# Crystals of two elements, calculated density of states near the Fermi level, Fermi velocity and density

The table lists the density of states near the Fermi level, Fermi velocity and density of 10 crystals of two elements. All values were calculated with optB88-vdW in CP2K 2026.2.

```
crystal  structure  DOS within 0.2 eV of the Fermi level (states/eV per atom)  mean Fermi velocity (×10⁵ m/s)  density (g/cm³)
Pt2Rh       I4/mmm                                                       2.01                            3.46             17.8
TaC        WC type                                                       0.83                            3.64             13.8
Hf2C     CdI2 type                                                       0.65                            3.45             12.5
ScPt     CsCl type                                                       0.64                            6.79             11.2
Pd3Sn       I4/mmm                                                       0.38                            7.43             10.8
YCd3         Fm-3m                                                       0.35                            8.00              7.5
MgAg     CsCl type                                                       0.28                           13.59              5.8
TaGa3       I4/mmm                                                       0.24                            3.76              9.9
NbAs       WC type                                                       0.24                            2.90              7.7
ZrTe       WC type                                                       0.18                            2.59              7.3
```

- A higher density of states near the Fermi level usually goes with a higher density in this table.
- Not all pairs follow the trend. YCd3 has a higher density of states near the Fermi level than TaGa3 (0.35 states/eV per atom vs. 0.24 states/eV per atom). Its density is lower, though: 7.5 g/cm³ vs. 9.9 g/cm³.
- The density is highest for Pt2Rh and lowest for MgAg. The two values are 17.8 g/cm³ and 5.8 g/cm³.